I ran PBEsol calculations in the unnamed plane-wave code for 11 point defects in crystals that contain niobium and collected their density of states near the Fermi level and distance to the site's neighbours in the table below.

```
crystal    crystal structure                                                             defect  DOS within 0.4 eV of the Fermi level (states/eV per atom)  mean distance to neighbours (Å)
NbAl3                 I4/mmm                                         Sn-doped, cell of 36 atoms                                                        0.2                             2.87
NbAlRu2              Heusler                                         Sn-doped, cell of 32 atoms                                                        0.3                             2.71
TiTaNb2N4               P3m1                                         Sb-doped, cell of 32 atoms                                                        0.3                             2.34
TiTaNb2C4               P4mm                                          W-doped, cell of 32 atoms                                                        0.3                             2.18
HfNbCN                   R3m                                         Cl-doped, cell of 28 atoms                                                        0.4                             2.52
TaNbC2                  Pmma                                         Sn-doped, cell of 32 atoms                                                        0.4                             2.28
TaNbMo4P6                 Cm                                         As-doped, cell of 24 atoms                                                        0.4                             2.53
SrNb3O6                  R3m                                          Y-doped, cell of 70 atoms                                                        0.4                             2.57
Nb2C               CdI2 type  B-doped, −1% biaxial strain in the (0001) plane, cell of 27 atoms                                                        0.5                             2.21
Nb5Si3              P6_3/mcm                                         As-doped, cell of 32 atoms                                                        0.7                             2.80
NbIr                  P4/mmm                                         Hf-doped, cell of 32 atoms                                                        0.8                             2.85
```

Distance to the site's neighbours and density of states near the Fermi level do not appear to be related in any obvious way here. No crystal in the table exceeds Sn-doped NbAl3 in distance to the site's neighbours (2.87 Å), and none falls below W-doped TiTaNb2C4 (2.18 Å). I split the table into the 4 crystals that contain carbon and the remainder. The mean distance to the site's neighbours is 2.30 Å in the first group and 2.67 Å in the second. With values of 2.87 Å and 2.85 Å, Sn-doped NbAl3 and Hf-doped NbIr are almost equal in distance to the site's neighbours, yet their density of states near the Fermi level differs clearly: 0.2 states/eV per atom against 0.8 states/eV per atom.